**Films that contain platinum: calculated density of states near the Fermi level and work function**

Below are 8 films that contain platinum. For each one, VASP calculations at the optB88-vdW level give the density of states near the Fermi level and work function shown. A separate PBE relaxation fixed the crystal structures before this step.

```
crystal	crystal structure	film	DOS within 0.2 eV of the Fermi level (states/eV per atom)	work function (eV)
LuPtBi(110)	half-Heusler	11.8 Å	0.210	4.07
MnNi3Pt(100)	–	8 Å, Mn at the surface	1.199	4.53
CuPt(11-20)	WC type	8.2 Å	0.821	5.25
Ni3AuPt(100)	–	8 Å, Au at the surface	1.593	5.31
AlPt(110)	CsCl type	15.3 Å	0.372	4.94
Pt2SiGe(100)	Pmn2_1	7.3 Å	0.446	5.01
Pt4Si2GePb(010)	–	12 Å, Pb at the surface	0.429	4.35
PtSi(001)	Pnma	9.0 Å	0.458	5.03
```

You can see a tendency for the density of states near the Fermi level to be higher where the work function is larger. Pt2SiGe(100) and MnNi3Pt(100) go against the tendency. The work function of Pt2SiGe(100) is larger (5.01 eV, compared with 4.53 eV), and still its density of states near the Fermi level is lower: 0.446 states/eV per atom compared with 1.199 states/eV per atom. The density of states near the Fermi level is highest for Ni3AuPt(100), at 1.593 states/eV per atom, and lowest for LuPtBi(110), at 0.210 states/eV per atom.